Listed here are 14 crystals of space group Immm with their formation energy, mean nearest-neighbour distance and density of states near the Fermi level. The values come from calculations with PBEsol, run in Quantum ESPRESSO.

| crystal | formation energy (eV/atom) | mean nearest-neighbour distance (Å) | DOS within 0.2 eV of the Fermi level (states/eV per atom) |
|---|---|---|---|
| NiRu3 | 0.342 | 2.4359 | 1.11 |
| Ni2Au | 0.108 | 2.5228 | 1.65 |
| Ni2Pd | 0.044 | 2.5117 | 1.61 |
| NiPd2Si6 | −0.325 | 2.3769 | 0.29 |
| Co2MoB4 | −0.463 | 1.9220 | 0.26 |
| TiTaSi2 | −0.478 | 2.5601 | 0.48 |
| Ta2VC3 | −0.597 | 2.1538 | 0.43 |
| TaNb2P3 | −0.641 | 2.4813 | 0.64 |
| NbPS | −0.959 | 2.4488 | 0.60 |
| HfNb2CN2 | −1.255 | 2.1967 | 0.41 |
| ZrNb4N5 | −1.367 | 2.1811 | 0.36 |
| HfTi4N5 | −1.938 | 2.1106 | 0.39 |
| Hf2TiN3 | −1.939 | 2.1940 | 0.37 |
| Zr2HfN3 | −1.973 | 2.2496 | 0.32 |

TiTaSi2 shows the largest mean nearest-neighbour distance in the table (2.5601 Å), while Co2MoB4 shows the smallest (1.9220 Å). In most cases, a crystal whose mean nearest-neighbour distance is larger also has a higher density of states near the Fermi level. Against the trend, NiPd2Si6 combines a larger mean nearest-neighbour distance than Ta2VC3 (2.3769 Å versus 2.1538 Å) with a lower density of states near the Fermi level (0.29 states/eV per atom versus 0.43 states/eV per atom).